This table holds longitudinal speed of sound, formation energy and Debye temperature of 17 crystals of space group P4/mmm. None of it is measured. I calculated everything with PBEsol in VASP 6.6.1. The mean atomic mass follows from the formula alone.

```
crystal	longitudinal speed of sound (km/s)	mean atomic mass (u)	formation energy (eV/atom)	elastic Debye temperature (K)
AgIr3	4.875	171	0.2051	361.40
TaPbNO2	5.796	87	-1.6334	451.90
BaSrSbCl	3.489	96	-1.5728	199.33
TiVN2	9.774	32	-1.5668	892.29
ZrHfC2	7.043	73	-0.9799	607.95
PtWMo2	5.517	143	-0.0833	388.58
SrCdO2	5.429	58	-1.9198	406.78
ScPb2SbO6	5.671	68	-1.9101	444.23
ZnNiPt2	4.527	129	-0.3066	311.86
LiInPt2	4.131	128	-0.5945	287.67
Li4PbSe2I2	3.031	72	-1.0211	176.19
TaVW2	4.812	150	-0.0375	305.56
Rb2Hf2O5	4.737	68	-2.8470	335.84
IrRu	6.276	147	-0.0308	512.81
Y3Zn2Cu	4.377	77	-0.3098	286.23
WMoSi4	7.714	65	-0.5272	673.45
TaAlPt2	4.441	150	-0.8084	275.96
```

The formation energy ranges from -2.8470 eV/atom for Rb2Hf2O5 to 0.2051 eV/atom for AgIr3. A higher formation energy tends to go with a higher mean atomic mass, though not in every case. One exception: WMoSi4 has a higher formation energy than TaPbNO2, -0.5272 eV/atom against -1.6334 eV/atom, but its mean atomic mass is lower, 65 u against 87 u. I also find TiVN2 and Rb2Hf2O5 out of line. With -1.5668 eV/atom for TiVN2 and -2.8470 eV/atom for Rb2Hf2O5, TiVN2 has the higher formation energy. Its mean atomic mass, 32 u, is still lower than that of Rb2Hf2O5, 68 u. The 4 crystals that contain oxygen have a mean formation energy of -2.0776 eV/atom. The others average -0.5872 eV/atom. The formation energy hardly differs between BaSrSbCl (-1.5728 eV/atom) and TiVN2 (-1.5668 eV/atom). The mean atomic mass does: 96 u against 32 u.